Collected here are 21 crystals that contain tungsten together with their mean nearest-neighbour distance and density, as calculated in VASP 6.6.1 with PBE+D3(BJ). The mean atomic mass listed here follows from the formula and is not an outcome of the calculations.

| crystal | mean atomic mass (u) | mean nearest-neighbour distance (Å) | density (g/cm³) |
|---|---|---|---|
| Li2TiWF12 (R-3m) | 30 | 1.837 | 3.1 |
| WMo3O8 (P-6m2) | 50 | 2.039 | 7.2 |
| TiVW2S8 (Pmm2) | 60 | 2.380 | 5.8 |
| Nb2W2SeS7 (Pm) | 71 | 2.430 | 6.5 |
| ReW2SnS8 (P3m1) | 77 | 2.446 | 6.9 |
| Hf3WS8 (Imm2) | 81 | 2.474 | 6.7 |
| W3MoSe2S6 (Imm2) | 83 | 2.426 | 7.7 |
| NbWTeS3 (Pm) | 83 | 2.472 | 7.1 |
| PtWS4 (R3m) | 85 | 2.415 | 7.8 |
| TaWSeS3 (C2/m) | 90 | 2.446 | 8.0 |
| W3MoSe4S4 (Cm) | 91 | 2.446 | 8.1 |
| Nb2WMoSe8 (Imm2) | 91 | 2.561 | 7.4 |
| ZrTaW2Se5S3 (Pm) | 94 | 2.495 | 7.7 |
| TaW3Te2S6 (P-6m2) | 98 | 2.506 | 8.5 |
| W2Sn2Se7S (P3m1) | 99 | 2.622 | 7.6 |
| WMoP2I2 (P-6m2) | 99 | 2.611 | 8.3 |
| NbWTe2S2 (Pm) | 99 | 2.527 | 7.8 |
| NbWTe2SeS (P3m1) | 107 | 2.588 | 8.1 |
| TaWSe4 (C2/m) | 113 | 2.552 | 9.2 |
| NbW3Te4Se3S (Pm) | 119 | 2.578 | 9.0 |
| W2TeSe3 (P-6m2) | 122 | 2.571 | 9.7 |

Of the crystals in the table, W2Sn2Se7S has the largest mean nearest-neighbour distance, at 2.622 Å, while Li2TiWF12 has the smallest, at 1.837 Å. On the whole, the mean nearest-neighbour distance is larger where the mean atomic mass is higher, although the rule is not strict. PtWS4 and ReW2SnS8 provide a counterexample. The mean atomic mass of PtWS4 is higher (85 u against 77 u), but the mean nearest-neighbour distance of PtWS4 is smaller (2.415 Å against 2.446 Å). It should be kept in mind that such calculations do not establish that all of these crystals can be prepared, since some of them exist only on paper.